Computed values of net spin moment per atom and density across crystals that contain carbon

Calculations with PBE in VASP 6.6.1 were carried out for 7 crystals that contain carbon. The table gives the resulting net spin moment per atom and density. The mean atomic mass is obtained from the composition and does not depend on the calculations.

| crystal | structure | net moment per atom (μB) | density (g/cm³) | mean atomic mass (u) |
|---|---|---|---|---|
| Gd3TiC | Pm-3m | 5.1 | 7.0 | 106.3 |
| Ti2WMoC2N2 | Pm | 0.2 | 8.6 | 53.4 |
| TmMn2B2C | I4/mmm | 1.0 | 7.5 | 52.1 |
| Mn3GaC | Pm-3m | 0.8 | 7.4 | 49.3 |
| Mn6Cu2CO | P4/mmm | 1.9 | 6.7 | 48.5 |
| Mg2Mn6CN | P4/mmm | 1.0 | 5.8 | 40.4 |
| Cr3Al4C6 | R-3m | 0.4 | 4.2 | 25.8 |

Of the crystals in the table, Ti2WMoC2N2 has the highest density at 8.6 g/cm³, and Cr3Al4C6 the lowest at 4.2 g/cm³. A higher density mostly goes together with a higher mean atomic mass in this table. One departure from the trend concerns TmMn2B2C and Gd3TiC. With a density of 7.5 g/cm³, TmMn2B2C lies above Gd3TiC at 7.0 g/cm³, but its mean atomic mass, 52.1 u, is lower than that of Gd3TiC, 106.3 u. Although the atoms of Gd3TiC are heavier, it is the less dense of the two because they occupy more space, with a volume per atom of 25.101 Å³ against 11.589 Å³ for TmMn2B2C.